Calculated lattice parameters a for 6 crystals with the wurtzite structure. Method: HSE06. Code: VASP 6.6.1. The mean atomic mass column comes from the formula, not from the calculations.

```
crystal  mean atomic mass (u)  a (Å)
HgTe                      164  4.637
HgSe                      140  4.372
CdTe                      120  4.636
HgO                       108  3.775
ZnTe                       96  4.334
GeC                        42  3.215
```

For lattice parameter a, HgTe is at the top with 4.637 Å and GeC at the bottom with 3.215 Å. Crystals with a larger lattice parameter a mostly have a higher mean atomic mass too. Not without exceptions.

CdTe and HgSe go against this. Lattice parameter a: 4.636 Å for CdTe, 4.372 Å for HgSe. Mean atomic mass: 120 u for CdTe, 140 u for HgSe. So CdTe has the larger lattice parameter a but the lower mean atomic mass. 3 crystals contain tellurium. Their mean lattice parameter a is 4.536 Å. The others average 3.787 Å.